# Films with (110) faces: mean nearest-neighbour distance, work function and density of states near the Fermi level

This data set lists the mean nearest-neighbour distance, work function and density of states near the Fermi level of 9 films with (110) faces, all calculated with PBE in VASP 6.6.1.

| crystal | crystal structure | film | mean nearest-neighbour distance (Å) | work function (eV) | DOS within 0.2 eV of the Fermi level (states/eV per atom) |
|---|---|---|---|---|---|
| AgPb(110) | CsCl type | 12.9 Å | 3.10 | 3.907 | 0.407 |
| ScInCu2(110) | Heusler | 4.5 Å | 2.74 | 4.065 | 0.755 |
| TaNb(110) | – | 9 Å, Nb at the surface | 2.78 | 4.537 | 1.208 |
| CoNiCu(110) | I4mm | 7.1 Å | 2.42 | 4.644 | 1.138 |
| MnFeNi4Si2(110) | – | 8 Å, Fe at the surface | 2.42 | 4.675 | 0.853 |
| Fe3Pd2Pt(110) | P4/mmm | 3.8 Å | 2.55 | 4.731 | 1.042 |
| BeFeNi2(110) | P4/mmm | 7.2 Å | 2.29 | 4.758 | 0.762 |
| Pd(110) | – | 8 Å, Pd at the surface | 2.71 | 4.766 | 2.431 |
| NiAu2Pd(110) | P4/mmm | 6.2 Å | 2.66 | 5.164 | 1.282 |

As a general tendency, the work function is larger where the density of states near the Fermi level is higher. Compare TaNb(110) with BeFeNi2(110). Although TaNb(110) has the higher density of states near the Fermi level (1.208 states/eV per atom, against 0.762 states/eV per atom for BeFeNi2(110)), its work function of 4.537 eV is smaller than the 4.758 eV of BeFeNi2(110). Of all crystals in the table, NiAu2Pd(110) has the largest work function (5.164 eV) and AgPb(110) the smallest (3.907 eV). Averaged over the 3 crystals that contain palladium, the work function is 4.887 eV. For the remaining crystals the mean is 4.431 eV.